# Films that contain titanium compared by surface energy and mean nearest-neighbour distance

The table lists surface energy and mean nearest-neighbour distance for 14 films that contain titanium, all computed with SevenNet-0 in SevenNet 0.13.0.

| crystal | crystal structure | film | surface energy (J/m²) | mean nearest-neighbour distance (Å) |
|---|---|---|---|---|
| TiMoC2(11-20) | R-3m | 9.1 Å | 2.58 | 2.0959 |
| HfTiN(100) | Cmmm | 7.0 Å | 1.72 | 2.1343 |
| TiAs(11-20) | P6_3/mmc | 3.7 Å | 0.88 | 2.5782 |
| TiB2(11-20) | P6/mmm | 6.0 Å | 3.39 | 1.9247 |
| ZrHf3Ti2N6(100) | C2/m | 4.7 Å | 2.53 | 2.1445 |
| TiCrO4(010) | Cmmm | 13.0 Å | 0.31 | 1.8850 |
| Ti2N2O(110) | Cmc2_1 | 10.3 Å | 0.91 | 1.8432 |
| Ti2Si3Ge(100) | C2 | 8.4 Å | 1.13 | 2.5679 |
| TiAlCoRu(110) | F-43m | 6.3 Å | 1.93 | 2.4831 |
| TiAg(100) | P4/nmm | 7.3 Å | 1.43 | 2.7801 |
| Ti4AlRu5(101) | P4/mmm | 11.9 Å | 2.39 | 2.5304 |
| TiSi2(100) | Cmcm | 5.3 Å | 1.66 | 2.4869 |
| TiMo(010) | Cmmm | 7.0 Å | 2.49 | 2.6930 |
| TiO2(001) | rutile | 5.9 Å | 0.83 | 1.8031 |

I see no consistent link between the surface energy and the mean nearest-neighbour distance in these data. The surface energy of ZrHf3Ti2N6(100) and TiMo(010) is nearly the same, 2.53 J/m² vs 2.49 J/m², while the mean nearest-neighbour distance is 2.1445 Å vs 2.6930 Å. The largest mean nearest-neighbour distance belongs to TiAg(100) (2.7801 Å) and the smallest to TiO2(001) (1.8031 Å).